Below are density, shear modulus and elastic constant C11 of 10 crystals that contain sulfur, calculated with Stillinger-Weber using LAMMPS 22 Jul 2025. The mean atomic mass column is taken from the formula, not calculated.

| crystal | structure | density (g/cm³) | mean atomic mass (u) | shear modulus (GPa) | C11 (GPa) |
|---|---|---|---|---|---|
| CdS | zinc blende | 4.8 | 72 | 41.66 | 108.04 |
| CdZnS2 | P3m1 | 4.5 | 60 | 38.28 | 138.43 |
| ZnCd6S7 | I-4m2 | 4.8 | 69 | 38.15 | 124.27 |
| Zn7CdTe2S6 | P3m1 | 4.6 | 64 | 37.25 | 177.32 |
| Cd3Hg4Se3S4 | R3m | 6.8 | 107 | 27.45 | 99.12 |
| Cd2TeS | P3m1 | 5.5 | 96 | 26.17 | 81.09 |
| HgS | P6_3mc | 7.7 | 116 | 24.23 | 102.75 |
| HgS | wurtzite | 7.7 | 116 | 24.23 | 102.75 |
| HgS | zinc blende | 7.7 | 116 | 24.21 | 92.76 |
| Zn5HgS6 | P3m1 | 4.8 | 60 | 22.78 | 106.16 |

Crystals with a higher density mostly have a lower elastic constant C11. One exception is HgS (P6_3mc). Its density is higher than that of Cd2TeS (7.7 g/cm³ vs 5.5 g/cm³), but its elastic constant C11 is higher (102.75 GPa vs 81.09 GPa). Averaged over the 4 crystals that contain zinc, the elastic constant C11 is 136.54 GPa, against 97.75 GPa for the rest. The highest elastic constant C11 belongs to Zn7CdTe2S6 (177.32 GPa) and the lowest to Cd2TeS (81.09 GPa).